**C-axis thermal expansion coefficient at 300 K and longitudinal speed of sound of crystals of three elements**

The c-axis thermal expansion coefficient at 300 K and longitudinal speed of sound below are computed values. We got them with PBEsol in VASP, for 9 crystals of three elements.

```
crystal  structure  c-axis thermal expansion coefficient at 300 K (×10⁻⁶/K)  longitudinal speed of sound (km/s)
VSiGe         I4mm                                                    10.99                                 7.3
YAlN2         P3m1                                                    -0.88                                 6.7
In3AsP2       P3m1                                                     4.66                                 4.5
NaSnP       P6_3mc                                                    27.67                                 4.0
NaTlO2        R-3m                                                    25.27                                 4.2
Si2GeSn      P-4m2                                                     4.36                                 5.5
LiTaO3         R3c                                                     1.77                                 5.8
YTlSe2        R-3m                                                    25.07                                 3.4
Bi2SO2       P-3m1                                                    15.63                                 4.3
```

The longitudinal speed of sound runs from 3.4 km/s for YTlSe2 up to 7.3 km/s for VSiGe. Put the longitudinal speed of sound next to the c-axis thermal expansion coefficient at 300 K. Mostly, when one goes up, the other goes down. The trend isn't perfect. Compare VSiGe with Si2GeSn. Longitudinal speed of sound: 7.3 km/s and 5.5 km/s. C-axis thermal expansion coefficient at 300 K: 10.99 ×10⁻⁶/K and 4.36 ×10⁻⁶/K. So VSiGe has the higher longitudinal speed of sound, but its c-axis thermal expansion coefficient at 300 K is larger.